### Computed densities of states near the Fermi level for crystals with the half-Heusler structure that contain germanium

The table lists the densities of states near the Fermi level of 7 crystals with the half-Heusler structure that contain germanium, calculated with PBEsol in FLEUR. The column with the mean atomic mass follows from the formula alone.

```
crystal  DOS within 0.2 eV of the Fermi level (states/eV per atom)  mean atomic mass (u)
LiAlGe                                                        0.03                  35.5
CoPtGe                                                        0.56                 108.9
LiTlGe                                                        0.13                  94.6
LiInGe                                                        0.04                  64.8
CoSiGe                                                        0.43                  53.2
PtIrGe                                                        0.31                 153.3
LiGaGe                                                        0.03                  49.8
```

- The mean density of states near the Fermi level is 0.06 states/eV per atom for the 4 crystals that contain lithium and 0.43 states/eV per atom for all others.
- In general, the density of states near the Fermi level is higher where the mean atomic mass is higher.
- LiTlGe does not follow this tendency: its mean atomic mass is higher than that of CoSiGe (94.6 u compared with 53.2 u), yet its density of states near the Fermi level is lower (0.13 states/eV per atom compared with 0.43 states/eV per atom).